The table below gives the ionisation energy, minimum direct gap and electron affinity for 13 films that contain arsenic. All values were obtained from PBEsol+D3 calculations carried out in GPAW 26.7.0. Structural relaxation had been carried out separately with PBE before the properties were computed.

```
crystal               crystal structure                     film  ionisation energy (eV)  minimum direct gap (eV)  electron affinity (eV)
GaIn4As5(010)                      Imm2                   10.8 Å                    4.83                      0.6                   4.226
In3Sb2As(100)                      Imm2                    4.6 Å                    4.83                      1.5                   3.623
Ga2AsN(11-20)                       R3m                    5.4 Å                    4.92                      0.6                   4.604
GaInSbAs(11-20)                     R3m                    4.4 Å                    4.98                      1.5                   3.637
GaInAs2(11-20)                      R3m                    6.3 Å                    5.03                      0.7                   4.618
In2AsP(11-20)                       R3m                   10.7 Å                    5.04                      0.8                   4.284
Al3Ga3Sb3As2P(10-10)               P31m                    6.3 Å                    5.09                      0.8                   4.691
AlGaInAs3(11-20)                   P3m1                    6.2 Å                    5.17                      0.7                   4.759
GaAlAs2(11-20)                        –  10 Å, As at the surface                    5.18                      1.0                   4.401
In3AsP2(100)                      I-4m2                    4.3 Å                    5.22                      1.7                   3.539
AlIn2AsP2(11-20)                   P3m1                    6.2 Å                    5.27                      0.8                   4.644
AlGa3As2P2(010)                      Cm                    6.0 Å                    5.27                      0.5                   4.881
Al5Ga5As6P4(11-20)                    –   10 Å, P at the surface                    5.31                      1.0                   4.518
```

The electron affinity and the minimum direct gap are inversely correlated: where the electron affinity is larger, the minimum direct gap is usually smaller. Comparing Al3Ga3Sb3As2P(10-10) and GaIn4As5(010) shows a deviation from this behaviour, since Al3Ga3Sb3As2P(10-10) combines a larger electron affinity (4.691 eV against 4.226 eV) with a minimum direct gap that is larger (0.8 eV against 0.6 eV). With an electron affinity of 4.881 eV, AlGa3As2P2(010) stands at the upper end of the range, while In3AsP2(100), at 3.539 eV, marks the lower end.